Calculations with PBEsol+D3(BJ), run in Quantum ESPRESSO 7.5, provide the band gap and ionisation energy of the 7 films that contain indium in the table below. PBEsol provides the relaxed crystal structures that these calculations start from.

\begin{tabular}{lrrrr}
\hline
crystal & crystal structure & film & band gap (eV) & ionisation energy (eV) \\
\hline
InHO2(100) & Pmn2\_1 & 9.9 Å & 1.675 & 6.55 \\
In2O3(0001) & R-3c & 7.3 Å & 1.613 & 6.73 \\
Ga2InN3(110) & Cmc2\_1 & 9.9 Å & 1.034 & 5.51 \\
Ga3In3SbAs5(100) & – & 12 Å, Sb at the surface & 0.914 & 4.88 \\
GaInAs2(100) & – & 12 Å, As at the surface & 0.889 & 5.00 \\
InSb(110) & – & 9 Å, Sb at the surface & 0.688 & 4.55 \\
In2SbAs(110) & – & 9 Å, As at the surface & 0.626 & 4.72 \\
\hline
\end{tabular}

In most cases, a crystal with a larger band gap also shows a higher ionisation energy. InHO2(100) runs against this tendency: its band gap is larger than that of In2O3(0001) (1.675 eV against 1.613 eV), yet its ionisation energy is lower (6.55 eV against 6.73 eV). Of all entries, InHO2(100) has the largest band gap, at 1.675 eV, and In2SbAs(110) the smallest band gap, at 0.626 eV. If we average over the 3 crystals that contain antimony, we obtain a band gap of 0.743 eV. The remaining crystals give 1.303 eV.